# Table of Fermi velocity and maximum atomic spin moment for crystals of two elements

Calculated values only: Fermi velocity and maximum atomic spin moment of 6 crystals of two elements, obtained with PySCF 2.15.1 at the PW91 level. Structures used here were first relaxed at the PBEsol level.

| crystal | structure | mean Fermi velocity (×10⁵ m/s) | max. spin moment of an atom (μB) |
|---|---|---|---|
| TbAs | rock salt | 4.124 | 6.814 |
| GdBi | rock salt | 7.422 | 7.044 |
| SmS | rock salt | 2.076 | 5.975 |
| MnTe | NiAs type | 3.914 | 3.909 |
| MnS | NiAs type | 3.669 | 2.255 |
| GdSb | rock salt | 7.537 | 7.050 |

In general, Fermi velocity and maximum atomic spin moment go up together here, with a few departures. MnTe and SmS go against this: MnTe has the higher Fermi velocity (3.914 ×10⁵ m/s against 2.076 ×10⁵ m/s), yet its maximum atomic spin moment is smaller, 3.909 μB against 5.975 μB. At 7.537 ×10⁵ m/s, the Fermi velocity of GdSb is the highest in the set, while SmS sits at the bottom with 2.076 ×10⁵ m/s.